## Mean nearest-neighbour distance, density and minimum optical phonon frequency of crystals that contain oxygen

Calculations with PET-MAD-S 1.6 in UPET 0.3.1 provide the mean nearest-neighbour distance, density and minimum optical phonon frequency of the 10 crystals that contain oxygen compiled below.

```json
[
  {"crystal": "VInPb2O6 (P4/mmm)", "mean nearest-neighbour distance (Å)": 2.101, "density (g/cm³)": 8.6, "min. optical phonon at Γ (cm⁻¹)": -468.1},
  {"crystal": "TaNbO5 (I4mm)", "mean nearest-neighbour distance (Å)": 1.904, "density (g/cm³)": 4.5, "min. optical phonon at Γ (cm⁻¹)": -183.4},
  {"crystal": "BiSbO4 (Cmcm)", "mean nearest-neighbour distance (Å)": 2.023, "density (g/cm³)": 8.0, "min. optical phonon at Γ (cm⁻¹)": -135.0},
  {"crystal": "HfWO5 (Pmm2)", "mean nearest-neighbour distance (Å)": 1.879, "density (g/cm³)": 7.4, "min. optical phonon at Γ (cm⁻¹)": -134.1},
  {"crystal": "WO3 (P4/ncc)", "mean nearest-neighbour distance (Å)": 1.814, "density (g/cm³)": 7.1, "min. optical phonon at Γ (cm⁻¹)": -98.8},
  {"crystal": "LiTaO3 (P2_1/c)", "mean nearest-neighbour distance (Å)": 1.909, "density (g/cm³)": 6.5, "min. optical phonon at Γ (cm⁻¹)": 58.0},
  {"crystal": "AlCuMo2O8 (P2)", "mean nearest-neighbour distance (Å)": 1.854, "density (g/cm³)": 5.5, "min. optical phonon at Γ (cm⁻¹)": 116.3},
  {"crystal": "TiWCO (R3m)", "mean nearest-neighbour distance (Å)": 2.085, "density (g/cm³)": 10.1, "min. optical phonon at Γ (cm⁻¹)": 126.3},
  {"crystal": "GaInO3 (R3c)", "mean nearest-neighbour distance (Å)": 1.975, "density (g/cm³)": 7.0, "min. optical phonon at Γ (cm⁻¹)": 143.3},
  {"crystal": "LaAlO3 (cubic perovskite)", "mean nearest-neighbour distance (Å)": 2.045, "density (g/cm³)": 6.6, "min. optical phonon at Γ (cm⁻¹)": 154.1}
]
```

Among the entries, the highest minimum optical phonon frequency belongs to LaAlO3, at 154.1 cm⁻¹, and the lowest to VInPb2O6, at −468.1 cm⁻¹. The table reveals no consistent connection between density and minimum optical phonon frequency. The phonon frequencies in the table follow the usual convention: an imaginary frequency is reported as a negative number. A structure with such a frequency is not stable in this form.